Table lists 7 single layers with minimum direct gap, electron affinity and effective electron mass, calculated with PBE in GPAW.

```
crystal   minimum direct gap (eV)  electron affinity (eV)  electron mass (mₑ)
Sb4Se5S                      1.17                    4.72                 0.2
AsI3                         2.32                    4.05                 0.5
SbI3                         2.36                    4.03                 0.5
BiI3                         2.69                    4.03                 0.5
PI3                          2.09                    3.98                 0.4
LuBiI6                       3.03                    3.56                 2.0
CaZnH4O4                     2.92                    1.52                 0.6
```

In most rows a larger effective electron mass goes with a larger minimum direct gap. LuBiI6 has the largest effective electron mass in the table, 2.0 mₑ. Sb4Se5S has the smallest, 0.2 mₑ.